We calculated the band gap, mean nearest-neighbour distance and density of 13 crystals of space group Cm using PBEsol+D3 as implemented in SIESTA 5.4.2, and the results are collected in the following table. The mean atomic mass given in the table follows from the composition alone and does not depend on the calculations.

| crystal | mean atomic mass (u) | band gap (eV) | mean nearest-neighbour distance (Å) | density (g/cm³) |
|---|---|---|---|---|
| CdHg2Te3 | 149.4 | 0.000 | 2.79 | 7.4 |
| CdHg2Se3 | 125.1 | 0.000 | 2.62 | 7.4 |
| Cs2RbKS6 | 58.3 | 1.267 | 2.59 | 3.4 |
| Cd2SeS | 84.0 | 1.041 | 2.53 | 5.4 |
| Ga4SbAs4P | 73.1 | 0.179 | 2.45 | 5.1 |
| Ga4InAs4P | 72.4 | 0.479 | 2.44 | 5.2 |
| Ga6SbAs2P3 | 65.2 | 0.463 | 2.39 | 4.9 |
| Ga4SeS3 | 56.8 | 1.293 | 2.36 | 4.3 |
| Zn2SeS | 60.4 | 2.005 | 2.34 | 4.9 |
| Zn4S3O | 46.7 | 0.842 | 2.14 | 4.6 |
| Zn3CdO4 | 46.6 | 0.407 | 1.99 | 6.1 |
| Mg3Zn2CdO6 | 34.3 | 1.536 | 1.99 | 4.6 |
| Ga6PN5 | 43.3 | 0.000 | 1.98 | 5.7 |

The mean nearest-neighbour distance ranges from 1.98 Å for Ga6PN5 to 2.79 Å for CdHg2Te3. The mean atomic mass and the mean nearest-neighbour distance tend to increase together, so that crystals whose mean atomic mass is higher mostly show a larger mean nearest-neighbour distance. For Ga4InAs4P and Cs2RbKS6 the tendency does not hold. With 72.4 u, the mean atomic mass of Ga4InAs4P is higher than the 58.3 u of Cs2RbKS6, yet its mean nearest-neighbour distance, 2.44 Å, is smaller than 2.59 Å.